**Elastic constant C44 and transverse speed of sound of crystals that contain lithium, a worked exercise**

Consider the following 14 crystals that contain lithium. Their elastic constant C44 and transverse speed of sound were calculated using the unnamed plane-wave code at the PBEsol level, and the results are given in the table.

\begin{tabular}{lrrr}
\hline
crystal & structure & C44 (GPa) & transverse speed of sound (km/s) \\
\hline
LiNiO2 & R-3m & 46.81 & 2.740 \\
LiAl3 & Cu3Au type & 41.92 & 4.357 \\
LiAgB2O4 & I-4 & 71.19 & 3.916 \\
Li2NbVO6 & R-3 & 106.63 & 4.900 \\
LiIn2BiSe2 & I-4m2 & 17.58 & 1.523 \\
BaLi5 & P6/mmm & 4.69 & 1.653 \\
KLiO & I4/mmm & 5.45 & 2.375 \\
LiPt7 & Fm-3m & 116.14 & 2.211 \\
Li3NbS4 & P-43m & 3.42 & 1.876 \\
Li3VS4 & P-43m & 3.08 & 1.946 \\
CaLi2 & P6\_3/mmc & 7.44 & 2.765 \\
CaLiGa & P-6m2 & 9.87 & 2.166 \\
LiGaAu & half-Heusler & 4.23 & 0.726 \\
Li7NbO6 & R3 & 75.87 & 4.361 \\
\hline
\end{tabular}

The highest transverse speed of sound in the table belongs to Li2NbVO6, at 4.900 km/s, and the lowest to LiGaAu, at 0.726 km/s. The elastic constant C44 and the transverse speed of sound broadly rise together: the crystals with a higher elastic constant C44 are, for the most part, those with a higher transverse speed of sound. Compare LiPt7 with LiAl3. The elastic constant C44 of LiPt7 is higher (116.14 GPa against 41.92 GPa), while its transverse speed of sound is lower (2.211 km/s against 4.357 km/s). Of the crystals listed, 5 contain oxygen. Their mean transverse speed of sound is 3.658 km/s, against 2.136 km/s for the others.